**Mean nearest-neighbour distance and surface energy for a set of films with (110) faces**

Calculations with UPET 0.3.1 at the PET-OMat-S level have now been completed for 9 films with (110) faces, and the table gives their mean nearest-neighbour distance and surface energy.

\begin{tabular}{lrrrr}
\hline
crystal & crystal structure & film & mean nearest-neighbour distance (Å) & surface energy (J/m²) \\
\hline
Mo(110) & bcc & 13.4 Å & 2.6798 & 2.8 \\
Ni2AuSn(110) & Heusler & 8.6 Å & 2.6414 & 1.0 \\
CdSe(110) & zinc blende & 4.3 Å & 2.6049 & 0.2 \\
Al7Co(110) & P2/m & 9.6 Å & 2.5413 & 0.6 \\
VCo2Sn(110) & Heusler & 6.3 Å & 2.4943 & 1.5 \\
Al2CoNi(110) & P4/mmm & 8.2 Å & 2.4375 & 1.8 \\
AlCoCu(110) & half-Heusler & 3.9 Å & 2.3726 & 1.2 \\
NiPtSi(110) & half-Heusler & 5.8 Å & 2.3666 & 1.5 \\
VNiSi(110) & half-Heusler & 3.9 Å & 2.2724 & 2.0 \\
\hline
\end{tabular}

Across these crystals, mean nearest-neighbour distance does not follow surface energy in any obvious way.